Crystals with the fluorite structure: band gaps

This table gives calculated band gaps of 6 crystals with the fluorite structure. The calculations were done with WC in GPAW. All structures were taken from an earlier relaxation with r2SCAN. The mean atomic mass needs no calculation, since it follows from each formula.

| crystal | mean atomic mass (u) | band gap (eV) |
|---|---|---|
| SrF2 | 41.9 | 6.91 |
| CdF2 | 50.1 | 2.90 |
| SiO2 | 20.0 | 2.06 |
| TiH2 | 16.6 | 0.00 |
| BiO2 | 80.3 | 0.00 |
| FeSi2 | 37.3 | 0.00 |

Mean atomic mass and band gap do not appear to be linked in any clear way here. Band gaps calculated with WC are usually smaller than measured ones.